The table below lists the band gaps of 9 crystals that contain cadmium, calculated with HSE06@PBE in GPAW 26.7.0. Each crystal structure had first been relaxed with PBEsol, and these calculations build on that. The column for the mean atomic mass is taken from the formula rather than from the calculations.

```
crystal            band gap (eV)  mean atomic mass (u)
SrCd3F8 (Pm-3m)             5.56                    48
ZnCdC2O6 (R32)              5.15                    30
BaCdW2O8 (I-4)              4.46                    62
MgGa3InCdO8 (R3m)           3.49                    42
Cd2PbS3 (Imm2)              2.41                    88
Cd3Pb5O8 (Imm2)             2.29                    94
MgZn2CdSe4 (Cm)             2.24                    73
Zn3Cd4Te6Se (Cm)            1.56                   106
Cd3Te2S (Imm2)              1.29                   104
```

The band gap mostly falls as the mean atomic mass rises. SrCd3F8 and ZnCdC2O6 go against this: SrCd3F8 has a mean atomic mass of 48 u and ZnCdC2O6 one of 30 u, but the band gap is 5.56 eV for SrCd3F8 and 5.15 eV for ZnCdC2O6, so that of SrCd3F8 is larger. Of all the crystals listed, SrCd3F8 comes out with the largest band gap (5.56 eV), while Cd3Te2S has the smallest (1.29 eV).